**Crystals of space group Pm, calculated formation energy and density of states near the Fermi level**

This page collects calculated formation energy and density of states near the Fermi level for 10 crystals of space group Pm. The calculations were carried out in CP2K 2026.2 at the PBE level. The mean atomic mass column is obtained from the formula alone, not from the calculations. Calculations of this kind do not show whether all of these crystals can be made. Some of them exist only on paper.

```
crystal,formation energy (eV/atom),DOS within 0.2 eV of the Fermi level (states/eV per atom),mean atomic mass (u)
Cu3AgPt2,-0.06,0.378,115
TiNb3Ru5W,-0.26,0.653,102
PtGe3Te2SeS,-0.09,0.348,97
CoPt3Si4,-0.64,0.284,95
Al4CuPtIr2,-0.50,0.464,94
CoPt2RuSi4,-0.64,0.251,83
HfNb3Si3Ge,-0.56,0.567,77
Zr3HfSi3Ge,-0.89,0.255,76
CoNi3Si2Ge2,-0.35,0.308,55
InAuH2O4,-0.73,0.297,47
```

Of all crystals in the table, CoPt2RuSi4 has the lowest density of states near the Fermi level (0.251 states/eV per atom) and TiNb3Ru5W the highest (0.653 states/eV per atom). In general, the formation energy is higher where the density of states near the Fermi level is higher. This does not hold for every pair. HfNb3Si3Ge has a higher density of states near the Fermi level than PtGe3Te2SeS (0.567 states/eV per atom against 0.348 states/eV per atom), but a lower formation energy (-0.56 eV/atom against -0.09 eV/atom). Another exception is given by TiNb3Ru5W and Cu3AgPt2. The higher density of states near the Fermi level is found for TiNb3Ru5W (0.653 states/eV per atom against 0.378 states/eV per atom), but its formation energy of -0.26 eV/atom is lower than the -0.06 eV/atom of Cu3AgPt2.